This entry collects the Drude plasma energy and density of 9 crystals that contain platinum. The values are results of r2SCAN calculations performed with VASP.

```
crystal,structure,Drude plasma energy (eV),density (g/cm³)
Pt3Sn,Cu3Au type,2.35,17.9
Pt2Mo,I4/mmm,2.65,17.3
Cu2AgPt,I4/mmm,6.55,12.9
PtRu,WC type,6.75,17.0
Al4CuPt,I422,6.94,6.7
AuPt,P4/mmm,7.04,19.9
Cu2Pt,I4/mmm,7.25,13.9
PdPt,P4/mmm,7.64,16.6
PtRh,P4/mmm,9.01,17.0
```

Comparison of the density with the Drude plasma energy reveals no consistent tendency in either direction. The Drude plasma energy of Pt2Mo is 2.65 eV, that of PtRu is 6.75 eV, even though the two crystals hardly differ in density (17.3 g/cm³ and 17.0 g/cm³).